### Niobium-doped crystals and their change in volume per atom, density of states near the Fermi level and substitution energy

The following table gives the change in volume per atom, density of states near the Fermi level and substitution energy for 12 niobium-doped crystals. Every entry is the result of an rVV10 calculation performed with the unnamed plane-wave code.

| crystal | crystal structure | defect | change in volume (%) | DOS within 0.4 eV of the Fermi level (states/eV per atom) | substitution energy (eV) |
|---|---|---|---|---|---|
| Hf5Te3Se7 | P3m1 | Nb-doped, cell of 45 atoms | -0.994 | 0.3 | 1.61 |
| Hf3TaTeSe7 | P3m1 | Nb-doped, cell of 48 atoms | 0.026 | 0.3 | -0.21 |
| Hf3Te2S4 | P3m1 | Nb-doped, cell of 36 atoms | -1.111 | 0.3 | 2.25 |
| TaWO4 | P-6m2 | Nb-doped, cell of 24 atoms | 0.116 | 0.3 | 0.07 |
| HfTe2 | CdI2 type | Nb-doped, cell of 27 atoms | -1.681 | 0.4 | 1.47 |
| TiS2 | CdI2 type | Nb-doped, cell of 27 atoms | 0.592 | 0.4 | 0.89 |
| Zr2TiSe4S2 | P3m1 | Nb-doped, cell of 36 atoms | -1.346 | 0.4 | 1.62 |
| VPt3S8 | P-3m1 | Nb-doped, cell of 36 atoms | 1.515 | 0.4 | -0.82 |
| TiSe2 | R-3m | Nb-doped, cell of 36 atoms | 0.040 | 0.4 | 0.95 |
| TaS2 | R-3m | Nb-doped, cell of 24 atoms | 0.031 | 0.5 | -0.04 |
| Ta2W2TeS7 | P3m1 | Nb-doped, cell of 48 atoms | 0.510 | 0.5 | -0.87 |
| TaSe2 | P-6m2 | Nb-doped, cell of 36 atoms | -0.030 | 0.7 | -0.21 |

No crystal in the table exceeds Nb-doped Hf3Te2S4 in substitution energy (2.25 eV), and none falls below Nb-doped Ta2W2TeS7 (-0.87 eV). A higher substitution energy goes, in most cases, with a smaller change in volume per atom. Consider Nb-doped TiS2 and Nb-doped Hf3TaTeSe7. The substitution energy is 0.89 eV for Nb-doped TiS2 and -0.21 eV for Nb-doped Hf3TaTeSe7, so Nb-doped TiS2 has the higher substitution energy. Its change in volume per atom, however, is larger: 0.592 %, as against 0.026 %. I find another exception in Nb-doped TiSe2 and Nb-doped TaSe2. With a substitution energy of 0.95 eV, Nb-doped TiSe2 exceeds Nb-doped TaSe2 (-0.21 eV), but the change in volume per atom of Nb-doped TiSe2, 0.040 %, is larger than the -0.030 % found for Nb-doped TaSe2. The 5 crystals that contain tantalum have a mean substitution energy of -0.25 eV, the others one of 1.14 eV.

I treat all defects as neutral, and I give their energies for atoms exchanged with the pure elements.